**Calculated lattice parameter c, basal-plane product of resistivity and mean free path, maximum zone-centre phonon frequency without LO shift and basal-plane Drude plasma energy for crystals of the NiAs type**

Listed here are the lattice parameter c, basal-plane product of resistivity and mean free path, maximum zone-centre phonon frequency without LO shift and basal-plane Drude plasma energy of 8 crystals of the NiAs type. All values were obtained from PBEsol calculations run in the unnamed plane-wave code.

\begin{tabular}{lrrrr}
\hline
crystal & c (Å) & basal-plane product of resistivity and mean free path (×10⁻¹⁶ Ω m²) & max. phonon at Γ, no LO shift (cm⁻¹) & basal-plane Drude plasma energy (eV) \\
\hline
NbS & 6.596 & 7.76 & 398.1 & 6.4 \\
TiS & 6.407 & 14.95 & 361.8 & 3.3 \\
PdS & 5.655 & 22.15 & 222.5 & 3.6 \\
PdSe & 5.642 & 16.34 & 191.2 & 4.4 \\
PdTe & 5.621 & 11.66 & 185.3 & 5.4 \\
HfN & 5.391 & 27.54 & 660.6 & 3.8 \\
LiAu & 5.338 & 30.02 & 346.0 & 3.7 \\
NiSn & 5.015 & 6.96 & 262.3 & 7.7 \\
\hline
\end{tabular}

Within this table, maximum zone-centre phonon frequency without LO shift cannot be predicted from basal-plane product of resistivity and mean free path in any evident way. When only the 3 crystals that contain palladium are considered, the mean maximum zone-centre phonon frequency without LO shift is 199.7 cm⁻¹. The rest average 405.8 cm⁻¹. A steady decrease in maximum zone-centre phonon frequency without LO shift is seen when one element is replaced by the next one down its group: PdS 222.5 cm⁻¹, PdSe 191.2 cm⁻¹, PdTe 185.3 cm⁻¹. The lowest maximum zone-centre phonon frequency without LO shift is obtained for PdTe (185.3 cm⁻¹) and the highest maximum zone-centre phonon frequency without LO shift for HfN (660.6 cm⁻¹).